Fermi velocity, density of states near the Fermi level and net spin moment per atom of crystals of two elements

For each of 8 crystals of two elements, the table gives Fermi velocity, density of states near the Fermi level and net spin moment per atom. These are revPBE results obtained with SIESTA. All crystal structures come from a prior relaxation with PBEsol.

```
crystal   structure  mean Fermi velocity (×10⁵ m/s)  DOS within 0.2 eV of the Fermi level (states/eV per atom)  net moment per atom (μB)
MnFe3        P4/mmm                             2.6                                                        0.9                     1.827
FeNi3        I4/mmm                             2.4                                                        1.0                     1.153
CoAg2     CdI2 type                             3.9                                                        0.8                     0.567
NiCu           C2/m                             2.4                                                        1.0                     0.104
FeNi        WC type                             3.6                                                        0.8                     1.585
NiPt         P4/mmm                             3.3                                                        1.4                     0.548
AlCo           R-3m                             3.3                                                        0.9                     0.365
Fe3Pt    Cu3Au type                             3.3                                                        1.0                     2.126
```

Net spin moment per atom: maximum 2.126 μB (Fe3Pt), minimum 0.104 μB (NiCu). Net spin moment per atom and density of states near the Fermi level show no clear relation in this table.